Crystals of space group I4/mmm: elastic constant C13 and volume per atom

Each row is one of 10 crystals of space group I4/mmm. The elastic constant C13 and volume per atom come from calculations with r2SCAN. The program was VASP 6.6.1.

| crystal | C13 (GPa) | volume per atom (Å³) |
|---|---|---|
| Al4Co2RhRu | 125 | 12.279 |
| Al4Co2AgRu | 140 | 12.821 |
| WSi2 | 99 | 13.429 |
| Al2Ru | 119 | 13.721 |
| NbAl5Pt2 | 116 | 15.280 |
| ThRu2Ge2 | 106 | 18.244 |
| ThOs2Ge2 | 124 | 18.407 |
| InAu2 | 97 | 19.405 |
| Sc2FeGe2Sn4 | 58 | 21.264 |
| K5Sr2P3 | 12 | 33.591 |

Crystals with a higher elastic constant C13 tend to have a smaller volume per atom. The rule is not strict. ThOs2Ge2 is an exception. Its elastic constant C13 is higher than that of WSi2 (124 GPa against 99 GPa). Yet its volume per atom is larger: 18.407 Å³ against 13.429 Å³. Take the averages. The 4 crystals that contain aluminium come to 125 GPa in elastic constant C13, and the rest to 83 GPa. The highest elastic constant C13 belongs to Al4Co2AgRu, with 140 GPa. The lowest elastic constant C13 belongs to K5Sr2P3, with 12 GPa.